Calculated change in volume per atom and distance to the site's neighbours of point defects in crystals that contain arsenic

The following table holds results for 11 point defects in crystals that contain arsenic, namely their change in volume per atom and distance to the site's neighbours. These were computed with PBEsol in VASP 6.6.1.

| crystal | crystal structure | defect | change in volume (%) | mean distance to neighbours (Å) |
|---|---|---|---|---|
| Ga3SbAs2 | Cm | 16.7% Be | -5.0 | 2.32 |
| AgHgAsS3 | Cc | 16.7% Li | -2.7 | 2.50 |
| AlGaIn2As4 | P-42m | Ge-doped, cell of 32 atoms | -0.4 | 2.52 |
| Al3AsP2 | C222 | 25% Se | 1.3 | 2.53 |
| Ga2SbAs | R3m | Al-doped, cell of 28 atoms | 0.1 | 2.56 |
| Ga4In2SbAs5 | Cm | 25% Mg | -1.2 | 2.57 |
| InAs | I-4m2 | 12.5% Cd, −1.5% biaxial strain in the (001) plane | -0.4 | 2.59 |
| GaCdPd10As2 | Pmmm | 10% Ag | 1.2 | 2.62 |
| In4SbAs3 | Amm2 | 16.7% Sn | 2.6 | 2.76 |
| CaMg2As2 | P-3m1 | Si-doped, cell of 30 atoms | 0.1 | 2.81 |
| Sn4As3P | Pm-3m | Sb-doped, cell of 32 atoms | 1.4 | 2.93 |

- At 2.6 %, the change in volume per atom of In4SbAs3 with 16.7% Sn is the largest in this set, while Ga3SbAs2 with 16.7% Be has the smallest change in volume per atom, -5.0 %.
- In this table, a larger distance to the site's neighbours mostly goes along with a larger change in volume per atom.
- One exception is InAs with 12.5% Cd compared with Al3AsP2 with 25% Se: its distance to the site's neighbours is larger, 2.59 Å against 2.53 Å, but its change in volume per atom of -0.4 % is smaller than the 1.3 % of Al3AsP2 with 25% Se.